Density, formation energy and lattice parameter c for crystals of space group P-3m1 that contain platinum

The density, formation energy and lattice parameter c below were calculated for 6 crystals of space group P-3m1 that contain platinum with LDA, using Quantum ESPRESSO.

| crystal | density (g/cm³) | formation energy (eV/atom) | c (Å) |
|---|---|---|---|
| Cu3Pt2 | 13.468 | 0.170 | 4.977 |
| Sc3NiPt2 | 9.999 | -1.014 | 5.535 |
| Sc3Au2Pt | 11.284 | -0.980 | 5.701 |
| Sc3Ni2Pt | 8.022 | -0.773 | 5.448 |
| Al3Pt2 | 10.073 | -1.018 | 5.152 |
| Pt2Ge3 | 11.775 | -0.243 | 5.970 |

Of all entries, Pt2Ge3 has the largest lattice parameter c (5.970 Å) and Cu3Pt2 the smallest (4.977 Å). Sorting by lattice parameter c leaves the formation energy without a clear pattern.

Volumes from LDA are usually slightly smaller than measured ones, which makes densities slightly too high.